Table of density, formation energy and mean nearest-neighbour distance for crystals of four elements

Listed are 12 crystals of four elements with their density, formation energy and mean nearest-neighbour distance, all calculated with PBE+D3(BJ) as implemented in the unnamed code. The calculations cover crystals that may never have been made. They do not show which of them can be prepared.

```
crystal	density (g/cm³)	formation energy (eV/atom)	mean nearest-neighbour distance (Å)
ZrHfNbN3 (P3m1)	9.918	-1.6044	2.2258
ScBiS2O (P4/nmm)	5.609	-1.6776	2.4119
Si2SnTe8C (P3m1)	3.109	0.7295	2.4347
VMoTe2S2 (P3m1)	6.325	-0.6058	2.4843
VSn2Se2S4 (P3m1)	4.900	-0.5412	2.5407
ReSnSe2S2 (P3m1)	6.974	-0.1566	2.5444
W3MoTeSe7 (Pm)	8.772	-0.4409	2.5581
Zr2Cd2P3Cl3 (C2/m)	4.488	-0.7982	2.5763
PtWTe2S2 (P-6m2)	9.204	0.0273	2.5816
TiSn3Se4S4 (P3m1)	5.096	-0.6251	2.5945
GeSn2Se5S (Cm)	5.668	-0.3122	2.6062
ZrSnSe2S2 (P3m1)	5.027	-0.9739	2.6181
```

Among these crystals, the highest formation energy belongs to Si2SnTe8C and the lowest formation energy to ScBiS2O. Sorting by formation energy does not bring the mean nearest-neighbour distances into any clear order. The 4 crystals that contain tellurium have a mean formation energy of -0.0725 eV/atom, the others one of -0.8361 eV/atom.